A comparison of mean nearest-neighbour distance and density across crystals of space group Cm

This section turns to 12 crystals of space group Cm, whose mean nearest-neighbour distance and density were computed with PET-MAD-S 1.6 as implemented in UPET 0.3.1 and are listed in the table that follows. The mean atomic mass listed in the table is not a result of the calculations but follows directly from the chemical formula.

```json
[
  {"crystal": "In6Bi2Sb3P", "mean nearest-neighbour distance (Å)": 2.7562, "density (g/cm³)": 6.064, "mean atomic mass (u)": 125.26},
  {"crystal": "Mg2Cd2TeSe3", "mean nearest-neighbour distance (Å)": 2.6266, "density (g/cm³)": 4.544, "mean atomic mass (u)": 79.74},
  {"crystal": "MgCd2HgSe4", "mean nearest-neighbour distance (Å)": 2.6170, "density (g/cm³)": 5.597, "mean atomic mass (u)": 95.70},
  {"crystal": "AlGaIn4Sb4As2", "mean nearest-neighbour distance (Å)": 2.6158, "density (g/cm³)": 5.405, "mean atomic mass (u)": 99.41},
  {"crystal": "HfMoAs4", "mean nearest-neighbour distance (Å)": 2.6063, "density (g/cm³)": 8.562, "mean atomic mass (u)": 95.69},
  {"crystal": "Al2InBi2As", "mean nearest-neighbour distance (Å)": 2.6058, "density (g/cm³)": 5.985, "mean atomic mass (u)": 110.28},
  {"crystal": "AlIn5As2P4", "mean nearest-neighbour distance (Å)": 2.5088, "density (g/cm³)": 4.718, "mean atomic mass (u)": 72.90},
  {"crystal": "Mg2SeS", "mean nearest-neighbour distance (Å)": 2.4836, "density (g/cm³)": 2.708, "mean atomic mass (u)": 39.91},
  {"crystal": "Zn4CdTeS4", "mean nearest-neighbour distance (Å)": 2.3800, "density (g/cm³)": 4.671, "mean atomic mass (u)": 62.98},
  {"crystal": "AlGa3PN3", "mean nearest-neighbour distance (Å)": 1.9928, "density (g/cm³)": 4.885, "mean atomic mass (u)": 38.64},
  {"crystal": "Zn5CdO6", "mean nearest-neighbour distance (Å)": 1.9832, "density (g/cm³)": 5.946, "mean atomic mass (u)": 44.61},
  {"crystal": "Al2GaN3", "mean nearest-neighbour distance (Å)": 1.8986, "density (g/cm³)": 4.269, "mean atomic mass (u)": 27.62}
]
```

In most cases, a crystal whose mean nearest-neighbour distance is larger than that of another also has the higher mean atomic mass of the two, though some pairs depart from this pattern. An exception can be seen in Mg2Cd2TeSe3 compared with Al2InBi2As, since Mg2Cd2TeSe3 has a larger mean nearest-neighbour distance (2.6266 Å as opposed to 2.6058 Å) but a lower mean atomic mass (79.74 u as opposed to 110.28 u). Of all the crystals listed, In6Bi2Sb3P shows the largest mean nearest-neighbour distance (2.7562 Å), while the smallest mean nearest-neighbour distance belongs to Al2GaN3 (1.8986 Å).